Listed below are the densities of states near the Fermi level of 10 crystals of space group P-6m2, as obtained from calculations at the rev-vdW-DF2 level with VASP 6.6.1. The crystal structures used in these calculations had previously been relaxed with r2SCAN. The mean atomic mass given in the table is not a calculated quantity. It follows directly from the chemical formula.

```
crystal    DOS within 0.2 eV of the Fermi level (states/eV per atom)  mean atomic mass (u)
In2CdSnO6                                                      0.094                    56
ScZrInC                                                        0.620                    66
ZrTiInC                                                        0.305                    66
Cd2AsCl                                                        0.291                    84
Cu2AgSn                                                        0.411                    88
Cd2AsBr                                                        0.258                    95
ZrHfInC                                                        0.271                    99
ZrTaInC                                                        0.358                   100
Cd2AsI                                                         0.242                   107
Pt6RhIr                                                        1.854                   183
```

Of all entries, Pt6RhIr has the highest density of states near the Fermi level and In2CdSnO6 the lowest density of states near the Fermi level, at 1.854 states/eV per atom and 0.094 states/eV per atom respectively. Taken across the table, density of states near the Fermi level and mean atomic mass vary without any evident pattern between them.